Point defects in crystals that contain sulfur: calculated substitution energy, maximum gap near the Fermi level and change in volume per atom

The table that follows reports the substitution energy, maximum gap near the Fermi level and change in volume per atom of 7 point defects in crystals that contain sulfur, each calculated with PBE+D3(BJ) in the unnamed plane-wave code.

```
crystal	crystal structure	defect	substitution energy (eV)	max. gap near the Fermi level (eV)	change in volume (%)
SnSeS	P2/m	Te-doped, cell of 24 atoms	0.547	0.50	1.694
WSeS	P3m1	Bi-doped, cell of 36 atoms	2.431	0.52	1.257
WMo3S8	Pmm2	Se-doped, cell of 24 atoms	0.575	0.77	0.937
WMoSe2S2	P-6m2	Re-doped, cell of 24 atoms	1.810	0.35	0.123
MoS2	P6_3/mmc	W-doped, +0.75% biaxial strain in the (0001) plane, cell of 24 atoms	0.144	0.76	0.051
WS2	R3m	Mo-doped, cell of 48 atoms	-0.187	0.89	-0.071
Al8Se5S3	Pm	Ge-doped, cell of 32 atoms	1.573	0.93	-1.112
```

Among these crystals, Ge-doped Al8Se5S3 has the largest maximum gap near the Fermi level at 0.93 eV, while Re-doped WMoSe2S2 has the smallest at 0.35 eV. The change in volume per atom and the maximum gap near the Fermi level largely run against each other, so a larger change in volume per atom mostly comes with a smaller maximum gap near the Fermi level. The trend does not hold for Bi-doped WSeS and Re-doped WMoSe2S2. Although the change in volume per atom of Bi-doped WSeS, 1.257 %, is larger than that of Re-doped WMoSe2S2, 0.123 %, its maximum gap near the Fermi level is larger, at 0.52 eV against 0.35 eV. The defects are neutral, and their energies refer to atoms exchanged with the pure elements.